For 11 crystals of space group R-3 that contain oxygen we calculated the band gaps with PBE, using SIESTA 5.4.2. The results are collected in the table below. The mean atomic mass is not a calculated quantity but follows directly from the chemical formula. Measured band gaps are usually larger than those calculated with PBE.

| crystal | mean atomic mass (u) | band gap (eV) |
|---|---|---|
| LuGaO3 | 59 | 3.53 |
| La2ZnSnO6 | 56 | 3.00 |
| ZnIn2SnO6 | 51 | 1.02 |
| NaTaO3 | 50 | 4.64 |
| La2AlRuO6 | 50 | 0.00 |
| Sr2ScRuO6 | 42 | 0.00 |
| ZrHgB2O6 | 41 | 2.52 |
| ZrCdB2O6 | 32 | 3.77 |
| ZrZnB2O6 | 27 | 4.03 |
| LiFePO4 | 23 | 0.00 |
| Li8SnO6 | 18 | 3.74 |

The series ZrZnB2O6 4.03 eV, ZrCdB2O6 3.77 eV, ZrHgB2O6 2.52 eV differs only in one element, taken successively down a group, and the band gap falls monotonically along it. No clear relationship between the mean atomic mass and the band gap is apparent in this table. ZnIn2SnO6 and NaTaO3 are almost indistinguishable in mean atomic mass (51 u against 50 u), yet their band gap differs substantially, being 1.02 eV for ZnIn2SnO6 and 4.64 eV for NaTaO3.